Below are 12 crystals that contain aluminium, each with its mean nearest-neighbour distance, density and band gap as calculated with HSE06 in VASP 6.6.1.

| crystal | structure | mean nearest-neighbour distance (Å) | density (g/cm³) | band gap (eV) |
|---|---|---|---|---|
| AlO | I4/mmm | 1.917 | 2.8 | 3.70 |
| AlBPN | P3m1 | 1.765 | 3.0 | 2.06 |
| AlAgS2 | R-3m | 2.374 | 4.2 | 2.68 |
| Al2GaN3 | Imm2 | 1.895 | 4.3 | 4.54 |
| Al2Ga4Sb3P3 | P3m1 | 2.458 | 4.5 | 0.21 |
| Al2Ag2TeSe3 | C2 | 2.494 | 5.0 | 2.18 |
| Sr2VAlO6 | Fm-3m | 2.038 | 5.3 | 2.64 |
| AlIn3Ag4Se8 | C2 | 2.553 | 5.4 | 1.26 |
| AlGaIn2Te4 | I-42m | 2.827 | 5.6 | 0.25 |
| Al2CuAgO4 | P-6m2 | 1.919 | 5.7 | 2.45 |
| Al2Ir | antifluorite | 2.533 | 8.2 | 0.00 |
| AlIr | CsCl type | 2.587 | 13.7 | 0.00 |

AlBPN marks the lower end of the mean nearest-neighbour distance values with 1.765 Å, and AlGaIn2Te4 the upper end with 2.827 Å. Crystals with a larger mean nearest-neighbour distance mostly have a smaller band gap. AlAgS2 departs from this tendency: its mean nearest-neighbour distance is larger than that of AlBPN (2.374 Å against 1.765 Å), yet its band gap is larger (2.68 eV against 2.06 eV). The comparison of AlGaIn2Te4 with Al2Ir gives another counterexample. Although AlGaIn2Te4 has the larger mean nearest-neighbour distance of the two (2.827 Å against 2.533 Å), its band gap is larger than that of Al2Ir, at 0.25 eV against 0.00 eV. For Al2Ag2TeSe3 and Al2Ir, the band gap differs clearly (2.18 eV and 0.00 eV), although the mean nearest-neighbour distance is nearly the same (2.494 Å and 2.533 Å). Whether each of these crystals can actually be made lies outside what such calculations show, and some exist only on paper.